## Calculated change in volume per atom, distance to the site's neighbours and substitution energy for point defects in crystals that contain hafnium

This brief covers 12 point defects in crystals that contain hafnium. Their change in volume per atom, distance to the site's neighbours and substitution energy were calculated with MACE-MPA-0, run in MACE 0.3.16.

```
crystal	crystal structure	defect	change in volume (%)	mean distance to neighbours (Å)	substitution energy (eV)
Hf3TiN4	C2/m	Mo-doped, +1.5% biaxial strain in the (010) plane, cell of 32 atoms	-0.45	2.30	2.877
ZrHf3O8	I-42m	Ti-doped, cell of 24 atoms	-0.39	1.89	1.637
Zr2Hf2N3	R3m	C-doped, cell of 28 atoms	0.53	2.27	1.349
HfTi3C3N	R3m	W-doped, cell of 32 atoms	-0.12	2.18	1.110
HfMoAs2	Imm2	Sb-doped, cell of 36 atoms	1.12	2.74	0.855
HfAl3	I4/mmm	Ta-doped, cell of 40 atoms	-0.87	2.85	0.624
HfTaC2	R-3m	Ti-doped, cell of 28 atoms	-1.07	2.25	0.386
HfV2	cubic Laves	Ti-doped, cell of 24 atoms	1.21	2.71	0.156
ZrHfAs2	P-6m2	P-doped, cell of 32 atoms	-0.56	2.72	-0.215
HfAl2CdO6	P-3m1	Zn-doped, cell of 40 atoms	-1.73	2.20	-0.350
Hf2SN2	P6_3/mmc	O-doped, cell of 30 atoms	-0.20	2.19	-2.133
HfSiSn2O8	C2/m	Al-doped, cell of 36 atoms	-2.49	1.97	-2.552
```

The data show no evident relation between the change in volume per atom and the distance to the site's neighbours. Of the entries, 3 contain oxygen. Their mean distance to the site's neighbours is 2.02 Å, compared with 2.47 Å for the others.